## Computed values of density of states near the Fermi level, formation energy and mean nearest-neighbour distance for crystals that contain niobium

Listed here are 18 crystals that contain niobium together with their density of states near the Fermi level, formation energy and mean nearest-neighbour distance, each calculated with LDA in SIESTA.

| crystal | structure | DOS within 0.2 eV of the Fermi level (states/eV per atom) | formation energy (eV/atom) | mean nearest-neighbour distance (Å) |
|---|---|---|---|---|
| TaNb3 | Fm-3m | 1.395 | 0.000 | 2.817 |
| HfNbW2Mo2 | Imm2 | 0.582 | −0.030 | 2.764 |
| NbV3 | P4/mmm | 1.699 | 0.063 | 2.621 |
| Nb6AlAs | Pm-3 | 1.181 | −0.297 | 2.619 |
| TaNbSi | Fmmm | 0.629 | −0.596 | 2.577 |
| ZrNbTeS3 | P3m1 | 0.723 | −1.296 | 2.555 |
| TiNbSi2 | Cmmm | 0.539 | −0.503 | 2.548 |
| NbS | rock salt | 0.859 | −0.894 | 2.487 |
| NbVTeS3 | P3m1 | 0.687 | −1.012 | 2.447 |
| Sr2ZrNbO6 | P4/mmm | 0.200 | −3.549 | 2.178 |
| HfNbN | P4/nmm | 0.472 | −1.547 | 2.160 |
| BaNaNb2O6 | P4/mmm | 0.167 | −3.239 | 2.158 |
| TiNb4CN4 | C2/m | 0.409 | −1.625 | 2.138 |
| Nb4CN2 | I4/mmm | 0.471 | −1.254 | 2.132 |
| NbPb2O4 | I4/mmm | 0.377 | −2.126 | 2.125 |
| HfNbO4 | P-4m2 | 0.656 | −3.396 | 2.055 |
| NbHN | Pmn2_1 | 0.690 | −0.941 | 1.975 |
| NbVO4 | Cmmm | 0.589 | −3.031 | 1.947 |

TaNb3 shows the largest mean nearest-neighbour distance, 2.817 Å, whereas NbVO4 shows the smallest, 1.947 Å. A larger mean nearest-neighbour distance generally goes together with a higher formation energy in this table. Comparing Sr2ZrNbO6 with NbHN gives a counterexample. The mean nearest-neighbour distance is larger for Sr2ZrNbO6 (2.178 Å against 1.975 Å), while the formation energy is lower (−3.549 eV/atom against −0.941 eV/atom).